Calculated bulk modulus, volume per atom and formation energy of crystals that contain oxygen

Calculations with r2SCAN+D3(BJ) in VASP were carried out for 9 crystals that contain oxygen. The resulting bulk modulus, volume per atom and formation energy are summarized in the table.

<table>
<tr><th>crystal</th><th>bulk modulus (GPa)</th><th>volume per atom (Å³)</th><th>formation energy (eV/atom)</th></tr>
<tr><td>MgO (rock salt)</td><td>176</td><td>9.090</td><td>-3.1117</td></tr>
<tr><td>SrO (rock salt)</td><td>96</td><td>17.065</td><td>-3.0833</td></tr>
<tr><td>Bi2O3 (Fd-3m)</td><td>41</td><td>17.486</td><td>-1.3051</td></tr>
<tr><td>BaSrTl4O4 (P2/m)</td><td>38</td><td>21.524</td><td>-1.6243</td></tr>
<tr><td>AgCNO (P2_1/m)</td><td>25</td><td>14.089</td><td>-0.3076</td></tr>
<tr><td>Ag2C2SN2O (Pm)</td><td>20</td><td>16.356</td><td>-0.0241</td></tr>
<tr><td>Au2C2SN2O (Pm)</td><td>17</td><td>17.434</td><td>0.0870</td></tr>
<tr><td>TeCO (R3m)</td><td>8</td><td>26.975</td><td>-0.1259</td></tr>
<tr><td>SeCO (R3m)</td><td>7</td><td>22.672</td><td>-0.3526</td></tr>
</table>

The bulk modulus is highest for MgO (176 GPa) and lowest for SeCO (7 GPa). An inverse relation between bulk modulus and formation energy is seen: the crystals with a higher bulk modulus mostly show a lower formation energy. An exception to this tendency is provided by Ag2C2SN2O and SeCO: Ag2C2SN2O has the higher bulk modulus of the two (20 GPa against 7 GPa), yet its formation energy (-0.0241 eV/atom) is higher than that of SeCO (-0.3526 eV/atom). Averaged over the 5 crystals that contain carbon, the bulk modulus is 15 GPa. For the other crystals, the average is 88 GPa.